For 12 crystals that contain lithium, the Fermi velocity and density of states near the Fermi level were calculated with WC using GPAW 26.7.0, and the results are gathered in the following table. Unlike the other columns, the mean atomic mass is not calculated but simply follows from the formula of each crystal.

```
crystal     structure  mean Fermi velocity (×10⁵ m/s)  DOS within 0.2 eV of the Fermi level (states/eV per atom)  mean atomic mass (u)
LiMg           P4/mmm                             9.1                                                       0.41                  15.6
LiMg2Zn       Heusler                            10.9                                                       0.26                  30.2
LiZn        CsCl type                            10.5                                                       0.31                  36.2
Li3La           Fm-3m                             2.0                                                       1.23                  39.9
LiAl2Pd       Heusler                            10.7                                                       0.23                  41.8
LiInO          P4/mmm                             7.6                                                       0.16                  45.9
LiAl2Pt       Heusler                            10.0                                                       0.24                  64.0
LiMg2Hg       Heusler                            11.1                                                       0.25                  64.0
LiInSn   half-Heusler                            11.3                                                       0.43                  80.2
LiInAg2       Heusler                            12.6                                                       0.27                  84.4
LiHg        CsCl type                            12.1                                                       0.30                 103.8
LiPb        CsCl type                            14.1                                                       0.34                 107.1
```

The Fermi velocity and the mean atomic mass broadly move together in this set, so that crystals with a higher Fermi velocity mostly show a higher mean atomic mass as well. The comparison between LiMg2Zn and LiInO does not fit this picture. The Fermi velocity of LiMg2Zn is 10.9 ×10⁵ m/s, higher than the 7.6 ×10⁵ m/s of LiInO, but the mean atomic mass of LiMg2Zn is lower, at 30.2 u compared with 45.9 u. Another case runs against the trend. Although the Fermi velocity of LiMg is higher than that of Li3La (9.1 ×10⁵ m/s versus 2.0 ×10⁵ m/s), the mean atomic mass of LiMg is lower, at 15.6 u compared with 39.9 u. Within this set, LiPb has the highest Fermi velocity, at 14.1 ×10⁵ m/s, whereas Li3La has the lowest Fermi velocity, at 2.0 ×10⁵ m/s.